## Calculated volume per atom and density for crystals of three elements

For 9 crystals of three elements we calculated the volume per atom and density with r2SCAN in the unnamed plane-wave code, and the results are gathered in the table below. The mean atomic mass is included for reference and is fixed by the formula, not by any calculation.

```
crystal	structure	mean atomic mass (u)	volume per atom (Å³)	density (g/cm³)
Ta2NbN3	P-62c	82.8	11.40	12.06
InCu6Sn	P-6m2	76.9	13.94	9.16
TaCo2Si2	I4/mmm	71.0	12.45	9.47
WMo3N4	Fdd2	66.0	10.04	10.91
Sc8P3I3	C2/m	59.5	23.76	4.16
VMoC	P2/m	53.0	11.64	7.55
Co2NiS4	spinel	43.5	14.36	5.03
Si4SnC3	P3m1	33.4	13.39	4.14
Mg4SiGe	P4/mmm	33.0	21.36	2.56
```

Crystals with a higher density mostly have a smaller volume per atom, although the trend is not strict. One exception to this is Co2NiS4, which has a higher density than Si4SnC3 (5.03 g/cm³ against 4.14 g/cm³), yet its volume per atom of 14.36 Å³ is larger than the 13.39 Å³ of Si4SnC3. Although Co2NiS4 has the larger volume per atom, it is the denser of the two because its atoms are heavier on average, with a mean atomic mass of 43.5 u against 33.4 u for Si4SnC3. Since density is the mean atomic mass divided by the volume per atom, this is enough to explain the difference.